## Net spin moments per atom computed for a set of crystals of space group Pmmm

The table lists 17 crystals of space group Pmmm with their net spin moments per atom. We calculated these values with PBEsol, using Quantum ESPRESSO 7.5. We used structures relaxed previously with PBE. The mean atomic mass is not a computed result. It follows directly from the chemical formula.

```
crystal     net moment per atom (μB)  mean atomic mass (u)
LiScMn2O4                      0.000                 28.22
IrRu2MoO8                      0.071                 51.53
HfTi2VO8                       0.083                 37.76
CoRu7                          0.160                 95.80
TiVO4                          0.167                 27.13
Nb2VWO8                        0.186                 45.72
SrCaTaVO6                      0.190                 45.56
NbV2WO8                        0.298                 42.22
V3WO8                          0.343                 38.72
BaSrCoNiO5                     0.484                 46.95
MnPd2Ru                        0.895                 92.21
Fe3Co2Ni7                      1.338                 58.02
FeCoNiPd                       1.407                 69.97
MnCoPd2                        1.599                 81.68
MnFeCoNi                       2.170                 57.10
Mn6NiPt5                       2.194                113.64
Mn6CoPt5                       2.199                113.66
```

We observe a positive trend between the mean atomic mass and the net spin moment per atom. Exceptions may occur. CoRu7 and BaSrCoNiO5 run against this trend. CoRu7 has the higher mean atomic mass (95.80 u against 46.95 u). Yet its net spin moment per atom is smaller (0.160 μB against 0.484 μB).